**Table of calculated substitution energy and change in volume per atom: boron-doped crystals**

The table collects the calculated substitution energy and change in volume per atom of 13 boron-doped crystals, obtained with MACE-MPA-0+D3(BJ) as implemented in MACE 0.3.16.

| crystal | crystal structure | defect | substitution energy (eV) | change in volume (%) |
|---|---|---|---|---|
| CaGeN2 | I-42d | B-doped, cell of 32 atoms | 0.069 | −2.9 |
| GeC | P3m1 | B-doped, cell of 30 atoms | 0.152 | 0.1 |
| CdGeP2 | I-42d | B-doped, cell of 32 atoms | 0.493 | −3.5 |
| C | Ia-3 | B-doped, cell of 32 atoms | 0.731 | 0.4 |
| BaHgGeSe4 | Ama2 | B-doped, cell of 28 atoms | 0.987 | −2.1 |
| SiC | wurtzite | B-doped, −0.75% biaxial strain in the (0001) plane, cell of 36 atoms | 1.687 | −0.7 |
| Si3Sn2C5 | R3m | B-doped, cell of 30 atoms | 1.867 | −1.9 |
| LiC | Immm | B-doped, cell of 32 atoms | 1.984 | 1.5 |
| Mg2TiSiO6 | R3 | B-doped, cell of 40 atoms | 2.149 | 2.2 |
| MgSiN2 | Pna2_1 | B-doped, cell of 32 atoms | 2.785 | −2.4 |
| ZrHfSi2O8 | I-4m2 | B-doped, cell of 48 atoms | 3.208 | −1.3 |
| SiO2 | P3_121 | B-doped, cell of 27 atoms | 3.708 | −3.8 |
| InSe | P-6m2 | B-doped, cell of 32 atoms | 4.277 | −1.5 |

When the crystals are compared by change in volume per atom, no consistent pattern in the substitution energy emerges.

The defects are treated as neutral, and their energies refer to atoms exchanged with the pure elements.